### Table of volume per atom and density for crystals of three elements

The table lists the volume per atom and density of 14 crystals of three elements, calculated with PET-OMAD-S in UPET. No calculation is needed for the mean atomic mass, which follows from the formula.

<table>
<tr><th>crystal</th><th>structure</th><th>mean atomic mass (u)</th><th>volume per atom (Å³)</th><th>density (g/cm³)</th></tr>
<tr><td>Li2SiO3</td><td>Cmc2_1</td><td>15</td><td>9.812</td><td>2.54</td></tr>
<tr><td>MgGeN2</td><td>P2_1/c</td><td>31</td><td>12.419</td><td>4.18</td></tr>
<tr><td>Co2NiSi6</td><td>Cmmm</td><td>38</td><td>12.587</td><td>5.06</td></tr>
<tr><td>Si3Ge3C2</td><td>P3m1</td><td>41</td><td>17.313</td><td>3.91</td></tr>
<tr><td>ScAgO2</td><td>R-3m</td><td>46</td><td>13.538</td><td>5.67</td></tr>
<tr><td>BeGeAs2</td><td>P3m1</td><td>58</td><td>19.689</td><td>4.88</td></tr>
<tr><td>NbAsP</td><td>Cm</td><td>66</td><td>16.711</td><td>6.58</td></tr>
<tr><td>Ta2Nb3C5</td><td>Amm2</td><td>70</td><td>11.322</td><td>10.28</td></tr>
<tr><td>ZrTiGe2</td><td>Amm2</td><td>71</td><td>17.129</td><td>6.89</td></tr>
<tr><td>YRu3Si2</td><td>P6/mmm</td><td>75</td><td>15.674</td><td>7.92</td></tr>
<tr><td>Ga3SbAs2</td><td>I-4m2</td><td>80</td><td>24.567</td><td>5.42</td></tr>
<tr><td>SiGeSn2</td><td>Pmm2</td><td>85</td><td>27.545</td><td>5.10</td></tr>
<tr><td>SnPb3S4</td><td>Pm-3m</td><td>109</td><td>25.222</td><td>7.15</td></tr>
<tr><td>Au10SbAs</td><td>R32</td><td>181</td><td>17.624</td><td>17.01</td></tr>
</table>

A larger volume per atom mostly goes with a higher mean atomic mass. The tendency does not hold for Si3Ge3C2 and Ta2Nb3C5: the volume per atom of Si3Ge3C2 is larger (17.313 Å³ against 11.322 Å³), but its mean atomic mass, 41 u, is lower than that of Ta2Nb3C5, 70 u. The volume per atom hardly separates Si3Ge3C2 from Au10SbAs, at 17.313 Å³ and 17.624 Å³, while the mean atomic mass does, at 41 u and 181 u. In the table, the largest volume per atom belongs to SiGeSn2 (27.545 Å³) and the smallest volume per atom to Li2SiO3 (9.812 Å³).